The surface energy, mean nearest-neighbour distance and minimum direct gap given here for 14 films that contain aluminium are computed values. They come from PBE calculations carried out with VASP.

<table>
<tr><th>crystal</th><th>crystal structure</th><th>film</th><th>surface energy (J/m²)</th><th>mean nearest-neighbour distance (Å)</th><th>minimum direct gap (eV)</th></tr>
<tr><td>AlGa4Sb5(11-20)</td><td>R3m</td><td>4.4 Å</td><td>0.4</td><td>2.65</td><td>1.30</td></tr>
<tr><td>Al2O3(110)</td><td>C2/m</td><td>5.7 Å</td><td>1.4</td><td>1.78</td><td>3.96</td></tr>
<tr><td>Al3SbAs2(010)</td><td>Imm2</td><td>18.8 Å</td><td>0.7</td><td>2.51</td><td>1.11</td></tr>
<tr><td>Sc3AlInN5(010)</td><td>Imm2</td><td>4.5 Å</td><td>0.9</td><td>2.14</td><td>1.39</td></tr>
<tr><td>AlInCdO4(11-20)</td><td>R3m</td><td>6.7 Å</td><td>0.7</td><td>1.98</td><td>1.30</td></tr>
<tr><td>ScAlO3(001)</td><td>C2/m</td><td>19.2 Å</td><td>0.9</td><td>1.93</td><td>3.98</td></tr>
<tr><td>AlGaWO6(100)</td><td>P-42_1m</td><td>6.9 Å</td><td>1.0</td><td>1.84</td><td>1.99</td></tr>
<tr><td>Al3Ga2Sb4As(100)</td><td>Imm2</td><td>4.3 Å</td><td>0.4</td><td>2.59</td><td>0.81</td></tr>
<tr><td>AlCuTe2(110)</td><td>I-42d</td><td>10.8 Å</td><td>0.3</td><td>2.58</td><td>1.30</td></tr>
<tr><td>Al4GaP5(100)</td><td>I-4</td><td>17.4 Å</td><td>1.5</td><td>2.35</td><td>1.18</td></tr>
<tr><td>AlGaInAs3(010)</td><td>Cm</td><td>8.3 Å</td><td>0.5</td><td>2.50</td><td>1.22</td></tr>
<tr><td>Al5AsP4(11-20)</td><td>R3m</td><td>7.8 Å</td><td>0.8</td><td>2.36</td><td>1.49</td></tr>
<tr><td>NbAlO4(100)</td><td>C2/m</td><td>17.5 Å</td><td>1.4</td><td>1.87</td><td>3.28</td></tr>
<tr><td>Al5Sb2P3(11-20)</td><td>R3m</td><td>8.2 Å</td><td>0.6</td><td>2.42</td><td>1.15</td></tr>
</table>

Crystals with a larger mean nearest-neighbour distance tend to have a smaller minimum direct gap. The trend is not strict. Compare AlGa4Sb5(11-20) with Al5Sb2P3(11-20). The mean nearest-neighbour distance is 2.65 Å for AlGa4Sb5(11-20) and 2.42 Å for Al5Sb2P3(11-20). The minimum direct gap, however, is 1.30 eV for AlGa4Sb5(11-20) and 1.15 eV for Al5Sb2P3(11-20), so that of AlGa4Sb5(11-20) is larger. The minimum direct gap of ScAlO3(001) is the largest in this set, at 3.98 eV. At the other end, Al3Ga2Sb4As(100) has a minimum direct gap of 0.81 eV.